Computed maximum shift of a host atom, defect formation energy and outward shift of the neighbours of indium vacancies

For each of 12 indium vacancies, the maximum shift of a host atom, defect formation energy and outward shift of the neighbours were calculated with SevenNet-0 in SevenNet and entered in the table below.

| crystal | crystal structure | defect | max. shift of a host atom (Å) | defect formation energy (eV) | mean outward shift of neighbours (Å) |
|---|---|---|---|---|---|
| ScInN2 | R-3m | In vacancy, cell of 31 atoms | 0.130 | 1.377 | 0.12 |
| YSc2InN4 | P2/m | In vacancy, cell of 31 atoms | 0.142 | 2.381 | 0.13 |
| In2Ni9Sb | P4/mmm | In vacancy, cell of 47 atoms | 0.148 | 2.203 | -0.13 |
| InBO3 | R-3c | In vacancy, cell of 39 atoms | 0.162 | 8.872 | 0.13 |
| Al3In | I4/mmm | In vacancy, cell of 35 atoms | 0.170 | -0.200 | -0.17 |
| ScAl2InO6 | R3 | In vacancy, cell of 39 atoms | 0.188 | 7.146 | 0.14 |
| In2O3 | R-3c | In vacancy, cell of 29 atoms | 0.203 | 3.850 | 0.19 |
| AlGa2InO6 | R3 | In vacancy, cell of 39 atoms | 0.297 | 7.293 | 0.11 |
| AlIn2Cu3O6 | C2/m | In vacancy, cell of 35 atoms | 0.311 | 4.385 | 0.19 |
| In2CdO4 | Imma | In vacancy (6-fold site), cell of 27 atoms | 0.326 | 7.818 | 0.25 |
| GaIn3O6 | R3 | In vacancy (site 2 of 3), cell of 39 atoms | 0.326 | 7.841 | 0.16 |
| Ga2In2AsPN2 | Pm | In vacancy (site 4 of 4), cell of 23 atoms | 0.454 | 1.854 | 0.37 |

The largest maximum shift of a host atom belongs to the In vacancy in Ga2In2AsPN2 (0.454 Å) and the smallest to the In vacancy in ScInN2 (0.130 Å). Sorting the table by outward shift of the neighbours shows the maximum shift of a host atom increasing for the most part. The In vacancy in ScInN2 and the In vacancy in Al3In do not fit the pattern. With 0.12 Å, the In vacancy in ScInN2 has a larger outward shift of the neighbours than the In vacancy in Al3In with -0.17 Å, yet the maximum shift of a host atom of the In vacancy in ScInN2 (0.130 Å) is smaller than that of the In vacancy in Al3In (0.170 Å). Averaged over the 3 crystals that contain gallium, the maximum shift of a host atom is 0.359 Å, against 0.198 Å for the others. The defects are neutral, and their energies refer to atoms exchanged with the pure elements.